# A table of mean nearest-neighbour distance and density for crystals that contain hafnium

The mean nearest-neighbour distance and density of 15 crystals that contain hafnium were calculated with MACE-MPA-0 in MACE 0.3.16, and the results are collected in the following table. Only the mean atomic mass does not stem from the calculations, since the formula already determines it.

```
crystal	structure	mean nearest-neighbour distance (Å)	mean atomic mass (u)	density (g/cm³)
HfTi3O8	P3m1	1.83	38	2.37
ZrHfS3O	Amm2	2.32	64	5.35
HfTi3O8	C2/m	1.97	38	5.58
ZrHf2SiO8	Cm	1.89	50	6.18
ZrHfTi2Se8	Pmm2	2.68	83	6.29
Sr2HfNbO6	P4/mmm	2.22	54	6.47
HfTi2NbO8	P422	1.94	41	6.52
HfZn4SnO8	P2/m	1.98	49	6.73
Hf2TiVO8	Cmm2	1.98	49	6.92
La2MgHfO6	R-3	2.14	58	7.20
HfV4N5	Immm	2.04	45	8.02
ZrHf2NbO8	P-42m	2.04	56	8.23
Hf3SnO8	I-42m	2.05	65	9.46
ZrHf2MoN4	P4mm	2.20	75	10.80
Hf3Ta5C5	Cm	2.20	115	13.94
```

The mean nearest-neighbour distance is largest for ZrHfTi2Se8, at 2.68 Å, and smallest for HfTi3O8 (P3m1), at 1.83 Å. There is a general tendency for the mean nearest-neighbour distance to be larger in crystals whose mean atomic mass is higher, even if not every pair follows it. One exception is Hf3SnO8 compared with Sr2HfNbO6. Its mean atomic mass of 65 u exceeds the 54 u of Sr2HfNbO6, while its mean nearest-neighbour distance of 2.05 Å is smaller than the 2.22 Å of Sr2HfNbO6. Likewise, ZrHf2SiO8 has a higher mean atomic mass than HfV4N5 (50 u versus 45 u), but its mean nearest-neighbour distance is smaller, with 1.89 Å for ZrHf2SiO8 compared with 2.04 Å for HfV4N5.